Table of volume per atom, density and formation energy for crystals that contain arsenic

The table lists the volume per atom, density and formation energy of 11 crystals that contain arsenic, calculated with r2SCAN in VASP 6.6.1. The mean atomic mass is given by the composition alone and requires no calculation of the crystal.

| crystal | volume per atom (Å³) | density (g/cm³) | formation energy (eV/atom) | mean atomic mass (u) |
|---|---|---|---|---|
| Mn3PtAs (P-4m2) | 19.7 | 7.333 | -0.154 | 86.96 |
| BeHgSn2As4 (I-4) | 25.2 | 6.149 | -0.131 | 93.34 |
| Mn4AsC2Cl (P-6m2) | 12.2 | 6.033 | -0.196 | 44.27 |
| Ga2In4Sb3As3 (P-4m2) | 29.8 | 5.528 | -0.278 | 99.06 |
| Ga6Sb3As2P (P31m) | 25.3 | 5.274 | -0.287 | 80.37 |
| In4SbAsP2 (R3m) | 28.7 | 5.200 | -0.303 | 89.74 |
| AlGa3As3N (Pmm2) | 19.1 | 5.151 | -0.420 | 59.37 |
| Zn2SiSnAs4 (Ama2) | 23.5 | 5.093 | -0.210 | 72.16 |
| Al2Ga3As5 (Imm2) | 22.8 | 4.644 | -0.525 | 63.77 |
| AlGa2AsP2 (I-4m2) | 21.1 | 3.972 | -0.567 | 50.55 |
| Al2GaAsP2 (P3m1) | 21.2 | 3.405 | -0.623 | 43.43 |

A larger volume per atom tends to go with a higher mean atomic mass, although not in every case. Take Al2Ga3As5 and Mn3PtAs. The volume per atom of Al2Ga3As5 is larger, 22.8 Å³ against 19.7 Å³, but its mean atomic mass, 63.77 u, is lower than that of Mn3PtAs, 86.96 u. Al2GaAsP2 is a further exception when compared with AlGa3As3N. Its volume per atom is larger, 21.2 Å³ versus 19.1 Å³, but its mean atomic mass is lower, 43.43 u versus 59.37 u. The volume per atom ranges from 12.2 Å³ for Mn4AsC2Cl to 29.8 Å³ for Ga2In4Sb3As3. Averaged over the 3 crystals that contain antimony, the volume per atom is 27.9 Å³, compared with 20.6 Å³ for the remaining entries.